Crystals that contain sulfur, band gaps

I ran PBEsol+D3 calculations in PySCF 2.15.1 for 12 crystals that contain sulfur, and the table collects their band gaps. Structure relaxation was done earlier with PBEsol, and I kept those structures here. The mean atomic mass is not a calculated result. It follows from the formula.

```
crystal,structure,mean atomic mass (u),band gap (eV)
Li2S,antifluorite,15.3,3.57
Li8SeS3,Pm-3m,19.2,3.33
Na2S,antifluorite,26.0,2.38
Li8Se3S,Pm-3m,27.0,3.26
Na4SeS,P4/mmm,33.8,2.07
CaS,rock salt,36.1,2.25
KSbS2,C2/c,56.2,1.29
CdS,zinc blende,72.2,0.95
AgSbS2,C2/c,73.4,0.00
Cd3HgS4,P3m1,83.3,0.32
Cd2TeS,P3m1,96.1,0.00
BiSbTe2S,Pm,123.6,0.21
```

I see a general tendency for a larger band gap to go with a lower mean atomic mass. One exception is BiSbTe2S: its band gap is larger than that of AgSbS2 (0.21 eV against 0.00 eV), yet its mean atomic mass is higher (123.6 u against 73.4 u). Averaged over the 3 crystals that contain lithium, the band gap is 3.39 eV, against 1.05 eV for the rest.